This entry lists 14 crystals of two elements together with their density and volume per atom, which I obtained from PBE calculations in the unnamed plane-wave code. Unlike the other columns, the mean atomic mass needs no calculation, since the formula fixes it.

| crystal | structure | density (g/cm³) | volume per atom (Å³) | mean atomic mass (u) |
|---|---|---|---|---|
| Be2P | P-6m2 | 1.9 | 14.1 | 16.3 |
| SiB2 | P-6m2 | 2.7 | 10.3 | 16.6 |
| SiO2 | I4_122 | 2.2 | 15.2 | 20.0 |
| Si3N2 | P-3m1 | 2.6 | 14.3 | 22.5 |
| FeO2 | P6/mmm | 5.3 | 9.2 | 29.3 |
| Mg7Se | P-6m2 | 2.3 | 22.4 | 31.1 |
| ScAl2 | CdI2 type | 2.8 | 19.3 | 33.0 |
| Ga3P2 | P-3m1 | 4.5 | 19.9 | 54.2 |
| Rb3Al | Cu3Au type | 2.1 | 56.8 | 70.8 |
| YAs2 | rutile | 4.2 | 31.4 | 79.6 |
| NiSb | CsCl type | 8.6 | 17.4 | 90.2 |
| Ta2S3 | Pm-3m | 7.2 | 21.1 | 91.6 |
| CdSe | P6/mmm | 6.8 | 23.2 | 95.7 |
| SnPb2 | rutile | 7.5 | 39.5 | 177.7 |

On the whole, the mean atomic mass is higher where the volume per atom is larger. Compare Mg7Se with NiSb: the first has the larger volume per atom (22.4 Å³ against 17.4 Å³) and still the lower mean atomic mass (31.1 u against 90.2 u). Rb3Al and Ta2S3 are another exception: Rb3Al has the larger volume per atom (56.8 Å³ against 21.1 Å³), yet its mean atomic mass is lower (70.8 u against 91.6 u). The volume per atom ranges from 9.2 Å³ for FeO2 to 56.8 Å³ for Rb3Al.